Calculations with PBE, run in the unnamed code, supplied the volume per atom, minimum direct gap and density of the 6 crystals that contain gallium collected in the table below. The mean atomic mass listed in the table is not a result of the calculations. It follows directly from the chemical formula. Volumes calculated with PBE tend to come out a little larger than measured, which makes the densities slightly too low.

```
crystal	structure	volume per atom (Å³)	mean atomic mass (u)	minimum direct gap (eV)	density (g/cm³)
Ga2O3	corundum	10.06	37.5	2.6	6.19
Ga2O3	C2/m	10.97	37.5	2.0	5.68
GaN	zinc blende	11.76	41.9	1.5	5.91
GaN	wurtzite	11.76	41.9	1.7	5.91
GaN	P4_2/mnm	12.31	41.9	1.7	5.65
GaAs	zinc blende	23.71	72.3	0.2	5.06
```

There is a general trend linking the two properties. Crystals whose minimum direct gap is larger mostly have a mean atomic mass that is lower. Of all the crystals listed, Ga2O3 (corundum) has the largest minimum direct gap, namely 2.6 eV, and GaAs the smallest, namely 0.2 eV.